The table below holds the minimum direct gap, volume per atom and maximum zone-centre phonon frequency without LO shift of 13 crystals that contain tellurium, obtained from PBEsol+D3(BJ) calculations performed in SIESTA 5.4.2.

| crystal | minimum direct gap (eV) | volume per atom (Å³) | max. phonon at Γ, no LO shift (cm⁻¹) |
|---|---|---|---|
| CdPbTe2 (P3m1) | 1.4 | 38.525 | 156.0 |
| CdTe (zinc blende) | 0.9 | 33.235 | 157.2 |
| ZnTe (wurtzite) | 1.5 | 27.842 | 200.9 |
| Zn2HgTe2Se (I-4m2) | 0.4 | 28.009 | 212.4 |
| InTe (P6_3/mmc) | 0.4 | 33.889 | 216.4 |
| MgHgTe2 (I-42d) | 1.0 | 33.149 | 281.9 |
| Mg2HgTe2Se (I-4m2) | 1.0 | 30.798 | 282.3 |
| Ga2TeSe (R3m) | 0.2 | 26.092 | 304.8 |
| Zn5Te2S3 (I-4m2) | 1.3 | 22.412 | 313.4 |
| Zn2TeS (P6_3mc) | 0.3 | 23.134 | 346.7 |
| Mg4CdTeS4 (R3m) | 0.7 | 24.454 | 391.7 |
| GaCuTeS (R3m) | 0.7 | 21.906 | 394.6 |
| Mg2TeS (P6_3mc) | 1.6 | 27.026 | 396.4 |

A higher maximum zone-centre phonon frequency without LO shift mostly goes with a smaller volume per atom. Mg2TeS departs from this trend: its maximum zone-centre phonon frequency without LO shift of 396.4 cm⁻¹ exceeds the 313.4 cm⁻¹ of Zn5Te2S3, yet its volume per atom of 27.026 Å³ is larger than the 22.412 Å³ of Zn5Te2S3.